Below are the minimum optical phonon frequency, maximum zone-centre phonon frequency without LO shift and volume per atom of 8 crystals that contain sulfur. They were calculated with PBE+D3(BJ). The program was GPAW.

\begin{tabular}{lrrrr}
\hline
crystal & structure & min. optical phonon at Γ (cm⁻¹) & max. phonon at Γ, no LO shift (cm⁻¹) & volume per atom (Å³) \\
\hline
Mo3SeS5 & Cm & 163 & 453.11 & 17.57 \\
Mo3SnS8 & P-6m2 & 20 & 450.59 & 18.33 \\
MoSeS & R3m & 206 & 437.68 & 18.27 \\
HfMoS4 & P-6m2 & 25 & 428.52 & 19.24 \\
ZrHf2S6 & R-3 & 57 & 329.90 & 21.65 \\
PtSnSeS3 & P3m1 & 28 & 329.45 & 21.12 \\
PtSeS & P-6m2 & -203 & 292.64 & 18.67 \\
In2SeS & P6\_3mc & 19 & 271.76 & 27.66 \\
\hline
\end{tabular}

The largest volume per atom belongs to In2SeS. The smallest volume per atom belongs to Mo3SeS5. In most cases, the crystal with the larger volume per atom has the lower maximum zone-centre phonon frequency without LO shift. ZrHf2S6 and PtSeS go against this tendency. The volume per atom of ZrHf2S6 is larger, at 21.65 Å³ against 18.67 Å³. Yet its maximum zone-centre phonon frequency without LO shift is higher, at 329.90 cm⁻¹ against 292.64 cm⁻¹. A negative number in the phonon table does not describe a real vibration. It stands for an imaginary frequency. An imaginary frequency indicates that this form of the structure is not stable.